### Table of maximum atomic spin moment, distance to the site's neighbours, gap between filled and empty levels and change in volume per atom for point defects in crystals that contain lithium

The table below lists the maximum atomic spin moment, distance to the site's neighbours, gap between filled and empty levels and change in volume per atom of 11 point defects in crystals that contain lithium, all calculated with r2SCAN in the unnamed code.

| crystal | crystal structure | defect | max. spin moment of an atom (μB) | mean distance to neighbours (Å) | gap between filled and empty levels (eV) | change in volume (%) |
|---|---|---|---|---|---|---|
| Li3BiO4 | P2/c | 6.25% F | 0.250 | 2.221 | 0.18 | 1.80 |
| LiLa2FeO6 | R-3 | Ba-doped, cell of 40 atoms | 2.430 | 2.749 | 0.00 | 1.01 |
| LiF | rock salt | O-doped, cell of 54 atoms | 0.766 | 2.023 | 0.00 | 0.50 |
| LiNbO3 | R3c | Ni-doped, cell of 40 atoms | 1.524 | 2.084 | 0.00 | 0.29 |
| Li2PNO2 | Cmc2_1 | Si-doped, cell of 36 atoms | 0.438 | 1.674 | 0.43 | 1.61 |
| LiGe2N3 | Cmc2_1 | Al-doped, cell of 36 atoms | 0.539 | 1.863 | 0.79 | 0.46 |
| Li2MnO3 | C2/m | N-doped, cell of 36 atoms | 2.480 | 2.069 | 1.07 | 0.52 |
| LiTaO3 | R3c | 25% Te | 0.165 | 2.052 | 0.04 | 1.24 |
| LiO | P6_3/mmc | Mg-doped, cell of 32 atoms | 0.148 | 2.003 | 0.00 | 2.69 |
| Li2O | antifluorite | 6.25% Cd | 0.099 | 2.253 | 0.00 | 12.56 |
| Li2S | antifluorite | Zn-doped, cell of 48 atoms | 0.246 | 2.604 | 0.51 | 1.51 |

Sorting by gap between filled and empty levels leaves the distance to the site's neighbours without a clear pattern.